Crystals of four elements and their density, formation energy and mean nearest-neighbour distance

For 7 crystals of four elements we compute the density, formation energy and mean nearest-neighbour distance with r2SCAN, using VASP, and collect the results in the table below. We derive the mean atomic mass from the formula alone, not from the calculations.

| crystal | density (g/cm³) | mean atomic mass (u) | formation energy (eV/atom) | mean nearest-neighbour distance (Å) |
|---|---|---|---|---|
| Ti4V2CN (P-3m1) | 5.084 | 39.9 | −0.6626 | 2.2707 |
| ZrTi2VSi4 (Pmmm) | 4.873 | 43.8 | −0.4345 | 2.5805 |
| Ag3Bi2SbTe6 (P-3m1) | 7.731 | 135.7 | −0.1538 | 3.0481 |
| BeCuSn2As4 (I-4) | 5.499 | 76.2 | −0.1305 | 2.3753 |
| Pd4Bi4Te3Se (R3) | 9.617 | 143.6 | −0.3578 | 2.7484 |
| Ti4AlSi4Ge3 (C2) | 5.069 | 45.7 | −0.4296 | 2.5747 |
| MgBiSbO6 (P4_2nm) | 6.957 | 50.1 | −1.7233 | 2.0117 |

The table shows a general tendency for the density to rise as the mean atomic mass rises. ZrTi2VSi4 and Ti4V2CN depart from the trend. With a mean atomic mass of 43.8 u, ZrTi2VSi4 exceeds Ti4V2CN (39.9 u), yet the density of ZrTi2VSi4, 4.873 g/cm³, is lower than that of Ti4V2CN, 5.084 g/cm³. Density equals mean atomic mass over volume per atom. The atoms of ZrTi2VSi4 are heavier than those of Ti4V2CN, but the volume per atom, 14.919 Å³ against 13.040 Å³, is larger still in proportion, and so ZrTi2VSi4 is the less dense crystal. Pd4Bi4Te3Se shows the highest density in the table (9.617 g/cm³), while ZrTi2VSi4 shows the lowest (4.873 g/cm³). A mean density of 8.102 g/cm³ characterizes the 3 crystals that contain bismuth, compared with 5.131 g/cm³ for the others.